Calculated lattice parameter a and density of crystals of space group I4/mmm that contain bismuth

The calculations cover 6 crystals of space group I4/mmm that contain bismuth. They were run with LDA in VASP 6.6.1. The table collects the resulting lattice parameter a and density. Note the difference in origin: the mean atomic mass is set by the formula, while the other values are calculated.

| crystal | mean atomic mass (u) | a (Å) | density (g/cm³) |
|---|---|---|---|
| Bi2TeO2 | 116 | 3.9417 | 9.86 |
| CdBi2 | 177 | 3.3710 | 10.88 |
| ZnBi2 | 161 | 3.5201 | 10.72 |
| Bi2SO2 | 96 | 3.7921 | 9.43 |
| Bi2SeO2 | 106 | 3.8471 | 9.86 |
| PdBi2 | 175 | 3.3407 | 12.32 |

The range of the lattice parameter a runs from 3.3407 Å for PdBi2 to 3.9417 Å for Bi2TeO2. Look at the density and the lattice parameter a side by side. Where the density is higher, the lattice parameter a is mostly smaller. Bi2TeO2 and Bi2SO2 do not fit the tendency. Bi2TeO2 has a higher density (9.86 g/cm³, against 9.43 g/cm³ for Bi2SO2). Its lattice parameter a is larger all the same (3.9417 Å, against 3.7921 Å). The series Bi2SO2 3.7921 Å, Bi2SeO2 3.8471 Å, Bi2TeO2 3.9417 Å replaces one element by the next one down its group. The lattice parameter a goes up every time.